We look at 8 crystals that contain arsenic. The table gives their band gap and mean nearest-neighbour distance. The values were calculated in the unnamed code with r2SCAN. The mean atomic mass does not come from the calculations. It is found from the formula alone.

| crystal | structure | band gap (eV) | mean nearest-neighbour distance (Å) | mean atomic mass (u) |
|---|---|---|---|---|
| Ga2In4Sb5As | P3m1 | 0.000 | 2.6984 | 106.87 |
| Ga2In2SbAs3 | R3m | 0.000 | 2.5466 | 89.45 |
| GaIn3As4 | P3m1 | 0.000 | 2.5727 | 89.23 |
| AlIn5SbAs3P2 | P1 | 0.555 | 2.5372 | 84.13 |
| Ga6Sb3As2P | P3m1 | 0.000 | 2.5012 | 80.37 |
| ZnAlAsSe | R3m | 2.001 | 2.4318 | 61.56 |
| Mg5CdAs4 | P-42m | 0.627 | 2.6632 | 53.36 |
| Lu2VAsO8 | I-4m2 | 3.827 | 1.7881 | 50.32 |

The band gap and the mean atomic mass mostly move in opposite ways. A crystal with a larger band gap usually has a lower mean atomic mass. Not every pair follows the trend. Take AlIn5SbAs3P2 and Ga6Sb3As2P, with a band gap of 0.555 eV and 0.000 eV. The mean atomic mass values are 84.13 u and 80.37 u. So the mean atomic mass of AlIn5SbAs3P2 is higher, against the trend. 4 crystals in the table contain gallium. Their mean band gap is 0.000 eV. The other crystals have a mean band gap of 1.752 eV.